We calculated the birefringence and refractive index of 6 crystals that contain oxygen with PBE, using VASP. The results are listed below.

| crystal | structure | birefringence, extraordinary less ordinary index | long-wavelength refractive index |
|---|---|---|---|
| ScGaBi2O6 | R3 | −0.088 | 2.461 |
| HfTiO4 | I-4m2 | −0.146 | 2.321 |
| Sr2LiReO6 | Fm-3m | 0.000 | 2.210 |
| LiAgSO4 | P6_3 | 0.022 | 1.678 |
| NaO | P-62m | 0.139 | 1.573 |
| SiO2 | P3_121 | 0.010 | 1.555 |

ScGaBi2O6 has the highest refractive index in the table, 2.461, and SiO2 has the lowest refractive index, 1.555. Compared pair by pair, the crystal whose birefringence is higher usually has the lower refractive index. ScGaBi2O6 and HfTiO4 go against this tendency. ScGaBi2O6 has the higher birefringence (-0.088 against -0.146), yet its refractive index is higher: 2.461 against 2.321.